Films that contain copper: density of states near the Fermi level and maximum atomic spin moment

Below you'll find the density of states near the Fermi level and maximum atomic spin moment of 20 films that contain copper. Everything was calculated in the unnamed plane-wave code at the r2SCAN level. All structures had already been relaxed with PBEsol before these calculations.

| crystal | crystal structure | film | DOS within 0.2 eV of the Fermi level (states/eV per atom) | max. spin moment of an atom (μB) |
|---|---|---|---|---|
| CsCuBrCl2(100) | Cmcm | 14.5 Å | 0.4 | 0.6 |
| CoCu(001) | P2/m | 6.1 Å | 0.6 | 1.9 |
| Mn2FeCuPd2Si2(110) | – | 8 Å, Cu at the surface | 0.4 | 4.1 |
| Fe3Co4Ni6Cu2(100) | – | 11 Å, Cu at the surface | 0.8 | 3.0 |
| Al2CoCu(110) | P4/mmm | 4.0 Å | 0.3 | 1.3 |
| NiCu(10-10) | R-3m | 5.7 Å | 0.8 | 0.7 |
| CoCu2(110) | I4/mmm | 3.5 Å | 0.6 | 2.0 |
| CoNiCu(100) | I4mm | 4.9 Å | 0.8 | 2.1 |
| CoCuPt2(110) | Pmmm | 8.6 Å | 0.7 | 2.2 |
| Co2Cu(001) | P2/m | 18.2 Å | 0.7 | 2.0 |
| Ni4Cu2Pt3(001) | – | 12 Å, Cu at the surface | 1.0 | 0.9 |
| FeNiCu(11-20) | P3m1 | 6.2 Å | 0.7 | 3.1 |
| NiCuO4(110) | Imma | 6.0 Å | 0.4 | 0.4 |
| CuRu3(111) | Cu3Au type | 4.3 Å | 0.8 | 0.5 |
| AlCoCu(110) | I4mm | 6.0 Å | 0.5 | 1.5 |
| AlInCo4Cu2(001) | – | 8 Å, In at the surface | 0.6 | 1.9 |
| CoCu2Ag(11-20) | P3m1 | 3.9 Å | 0.4 | 2.0 |
| Ni3Cu(111) | – | 8 Å, Cu at the surface | 1.0 | 0.7 |
| AlCo2Cu(001) | – | 8 Å, Al at the surface | 0.6 | 1.9 |
| ZnAlCo4Cu2(001) | – | 8 Å, Zn at the surface | 0.6 | 1.9 |

Mn2FeCuPd2Si2(110) has the largest maximum atomic spin moment here, 4.1 μB. At the other end is NiCuO4(110), with 0.4 μB. As far as this table goes, density of states near the Fermi level and maximum atomic spin moment look unrelated.